# Calculated substitution energy, distance to the site's neighbours and change in volume per atom across point defects in crystals that contain nitrogen

Calculations with PBE in VASP supply the substitution energy, distance to the site's neighbours and change in volume per atom of the 8 point defects in crystals that contain nitrogen gathered in the following table.

| crystal | crystal structure | defect | substitution energy (eV) | mean distance to neighbours (Å) | change in volume (%) |
|---|---|---|---|---|---|
| In4PN3 | P-43m | Ge-doped, cell of 32 atoms | 2.1 | 2.5120 | 1.06 |
| ScN | rock salt | Ba-doped, cell of 32 atoms | 8.3 | 2.5043 | 5.66 |
| Zr6CN3 | R3 | F-doped, cell of 30 atoms | -0.4 | 2.4060 | 0.89 |
| ZrHf2CN | R3m | O-doped, cell of 35 atoms | -1.5 | 2.3346 | -0.14 |
| ZrHfTiN3 | P3m1 | O-doped, cell of 24 atoms | -1.2 | 2.3274 | 0.11 |
| Sc3In2N5 | C2/m | Zr-doped, cell of 30 atoms | 0.8 | 2.2554 | 0.54 |
| Al2GaN3 | Cmc2_1 | In-doped, cell of 24 atoms | 1.7 | 2.1157 | 2.81 |
| InAlN2 | P3m1 | Sc-doped, cell of 36 atoms | -3.6 | 2.0773 | -0.62 |

Of the crystals listed, Ba-doped ScN has the highest substitution energy, 8.3 eV, and Sc-doped InAlN2 the lowest, -3.6 eV. A larger change in volume per atom is, for the most part, accompanied by a higher substitution energy. An exception appears with F-doped Zr6CN3 and Zr-doped Sc3In2N5. Although F-doped Zr6CN3 has the larger change in volume per atom (0.89 % against 0.54 %), its substitution energy of -0.4 eV is lower than the 0.8 eV of Zr-doped Sc3In2N5. Here the defects carry no charge, and their energies assume exchange of atoms with the pure elements.